A table of crystals of two elements with band gaps

We ran HSE03 in VASP on 17 crystals of two elements. What came out is the band gaps you see in the table. The structures weren't relaxed with the same method. That was done beforehand with PBEsol. The mean atomic mass is just the formula, worked out. No calculation needed.

```
crystal  structure  band gap (eV)  mean atomic mass (u)
KCl      rock salt            6.3                  37.3
P2Se5         Fdd2            1.0                  65.3
RuS2          Pa-3            1.3                  55.1
BaS      NiAs type            3.1                  84.7
FePt        P4/mmm            0.0                 125.5
SnO2          Pa-3            2.3                  50.2
TiO2      fluorite            2.4                  26.6
CaC2           P-1            2.3                  21.4
AlN       wurtzite            5.3                  20.5
Ga2O3         R-3c            4.3                  37.5
NiW3         Fm-3m            0.0                 152.6
Cd3As2    P4_2/nmc            0.3                  97.4
Na2S      P6_3/mmc            2.6                  26.0
MgF2        rutile            9.0                  20.8
TiO2      P6_3/mmc            4.7                  26.6
CdSe      wurtzite            1.4                  95.7
RbO           Immm            3.2                  50.7
```

Put the band gap next to the mean atomic mass. Mostly, when one goes up, the other goes down. But look at Ga2O3 and CaC2. Ga2O3 has the larger band gap, 4.3 eV against 2.3 eV. Yet its mean atomic mass is higher: 37.5 u against 21.4 u.